I calculated the elastic constant C13 and elastic constant C33 of 8 crystals of space group P3m1 with PET-OMAD-S, using UPET, and collected the results in the following table.

| crystal | C13 (GPa) | C33 (GPa) |
|---|---|---|
| ZrNb3Mo2N6 | 185.51 | 682 |
| ScAlGa2N4 | 103.52 | 302 |
| ScGa2In3N6 | 93.78 | 253 |
| Zn3CuAg | 58.75 | 189 |
| AlGa2AsP2 | 38.11 | 147 |
| Ga2InBiAs2 | 29.42 | 96 |
| Mg2Zn2Cd2Se5S | 37.63 | 95 |
| KAu3IN | 11.69 | 18 |

Of all the crystals in the table, ZrNb3Mo2N6 had the highest elastic constant C33 (682 GPa), and KAu3IN had the lowest elastic constant C33 (18 GPa). I found that a higher elastic constant C33 usually went together with a higher elastic constant C13. An exception to this was Ga2InBiAs2: its elastic constant C33 (96 GPa) was higher than that of Mg2Zn2Cd2Se5S (95 GPa), but its elastic constant C13 (29.42 GPa) was lower than that of Mg2Zn2Cd2Se5S (37.63 GPa).